This table covers 9 point defects in crystals that contain aluminium. For each crystal it gives change in volume per atom, density of states near the Fermi level and distance to the site's neighbours, as calculated with PBEsol in VASP.

```
crystal,crystal structure,defect,change in volume (%),DOS within 0.4 eV of the Fermi level (states/eV per atom),mean distance to neighbours (Å)
AlB2,P6/mmm,"Hg-doped, cell of 24 atoms",5.3,0.150,2.516
TiAl6Mo,P4/mmm,"W-doped, −1.2% biaxial strain in the (001) plane, cell of 32 atoms",-0.5,0.344,2.760
Al2Ni,CdI2 type,"Ge-doped, cell of 27 atoms",0.2,0.431,2.447
Al10CoMo,R-3,2.5% Zn,-0.3,0.450,2.778
Ti2Al5,R-3m,5% Si,-0.8,0.648,2.836
Al3Rh,Cu3Au type,"Mn-doped, cell of 32 atoms",-0.3,0.354,2.693
AlAg,P3m1,"Li-doped, cell of 32 atoms",-0.4,0.317,2.864
NaAlSi,P4/nmm,12.5% Mg,-1.8,0.198,3.253
Al2PN,R-3m,"Si-doped, cell of 28 atoms",7.6,0.186,2.470
```

Of the crystals in the table, Si-doped Al2PN has the largest change in volume per atom, at 7.6 %. The smallest change in volume per atom belongs to NaAlSi with 12.5% Mg, at −1.8 %. In most pairs of crystals, the one with the larger change in volume per atom has the smaller distance to the site's neighbours. Compare Hg-doped AlB2 with Ge-doped Al2Ni. The change in volume per atom of Hg-doped AlB2 is larger: 5.3 % against 0.2 %. The distance to the site's neighbours of Hg-doped AlB2 is larger: 2.516 Å against 2.447 Å.